**Results for films with (010) faces, surface energy and work function**

Below you'll find surface energy and work function of 8 films with (010) faces, as calculated with LDA in GPAW.

| crystal | crystal structure | film | surface energy (J/m²) | work function (eV) |
|---|---|---|---|---|
| CaHfSi2(010) | Amm2 | 10.0 Å | 1.759 | 3.82 |
| CaSn(010) | Cmcm | 16.9 Å | 0.505 | 2.77 |
| WSiGe(010) | Cmmm | 15.9 Å | 2.180 | 4.57 |
| Na3Pb2(010) | Cmmm | 7.9 Å | 0.388 | 3.31 |
| MnCoSi(010) | Pnma | 5.3 Å | 2.970 | 5.00 |
| Nb2AsP(010) | Imm2 | 5.1 Å | 2.931 | 4.64 |
| AlCoNiAs(010) | Pmc2_1 | 17.1 Å | 2.432 | 4.76 |
| NiPdSi2(010) | Pmn2_1 | 5.3 Å | 2.064 | 5.11 |

MnCoSi(010) has the highest surface energy here (2.970 J/m²), and Na3Pb2(010) the lowest (0.388 J/m²). Mostly, the crystals with a higher surface energy also show a larger work function. Not every crystal follows the trend. For Nb2AsP(010) the surface energy is 2.931 J/m², higher than the 2.064 J/m² of NiPdSi2(010), and still its work function (4.64 eV) is smaller than that of NiPdSi2(010) (5.11 eV).